Using SIESTA with LDA, we computed the lattice parameter a, density and band gap of 6 crystals of space group P4/nmm that contain bismuth. The table gives the values. We did not compute the mean atomic mass. It was obtained from the chemical formula. As a rule, LDA volumes are slightly smaller than measured ones, and the densities correspondingly slightly too high.

```
crystal      a (Å)  density (g/cm³)  band gap (eV)  mean atomic mass (u)
InBi        4.8698              9.3          0.000                 161.9
BiClO       3.8846              8.2          2.518                  86.8
Bi2S2O      3.9436              7.8          0.836                  99.6
In2BiF      4.0187              7.7          0.000                 114.4
Li4Ag2BiSb  4.3106              7.1          0.000                  71.8
KMgBi       4.7942              4.8          0.478                  90.8
```

There was a general trend in the table for the band gap to be smaller when the lattice parameter a was larger. Comparing KMgBi with In2BiF gave an exception. KMgBi had a larger lattice parameter a, 4.7942 Å against 4.0187 Å, and still a band gap that was larger, 0.478 eV against 0.000 eV.